In CP2K, we ran optB88-vdW calculations on 6 crystals of space group I4/mmm that contain chlorine. The table holds the resulting density, band gap and lattice parameter c.

| crystal | density (g/cm³) | band gap (eV) | c (Å) |
|---|---|---|---|
| LiCl | 1.8 | 5.58 | 12.919 |
| Cd3Cl4F2 | 3.4 | 2.47 | 8.526 |
| Cs2SnBr2Cl4 | 3.9 | 1.48 | 10.287 |
| Cs2SnBr4Cl2 | 4.2 | 1.01 | 10.754 |
| HgCl | 7.0 | 1.87 | 11.244 |
| AuCl | 8.8 | 0.00 | 12.198 |

The largest lattice parameter c in the table belongs to LiCl and the smallest lattice parameter c to Cd3Cl4F2. The density does not follow the lattice parameter c in any clear way here.